Using SevenNet-l3i5 in SevenNet 0.13.0, we obtain the maximum zone-centre phonon frequency without LO shift, Young's modulus, formation energy and volume per atom of 8 crystals of space group Amm2. The table below lists the results.

| crystal | max. phonon at Γ, no LO shift (cm⁻¹) | Young's modulus (GPa) | formation energy (eV/atom) | volume per atom (Å³) |
|---|---|---|---|---|
| Ge7C | 493.3 | 52.41 | 0.2880 | 20.7 |
| KB3C5 | 1351.8 | 89.42 | 0.0732 | 14.1 |
| ScTaPb2O6 | 709.2 | 109.08 | -2.3541 | 14.2 |
| LaDyNi2C4 | 1341.3 | 155.66 | -0.3761 | 13.1 |
| Ni3Ir2RuSi3 | 416.3 | 181.73 | -0.5763 | 12.4 |
| Fe3Co5 | 292.2 | 200.19 | -0.0721 | 11.2 |
| FeCoB2 | 647.2 | 255.82 | -0.4027 | 7.9 |
| Ru3OsB8 | 780.9 | 281.78 | -0.2800 | 9.2 |

The Young's modulus ranges from 52.41 GPa for Ge7C to 281.78 GPa for Ru3OsB8. Where the volume per atom is larger, the Young's modulus is mostly lower. An exception is ScTaPb2O6: its volume per atom of 14.2 Å³ is larger than that of KB3C5 (14.1 Å³), while its Young's modulus of 109.08 GPa is higher than that of KB3C5 (89.42 GPa). Not every crystal here is known to exist outside of calculations, and this kind of calculation cannot settle whether it can be made.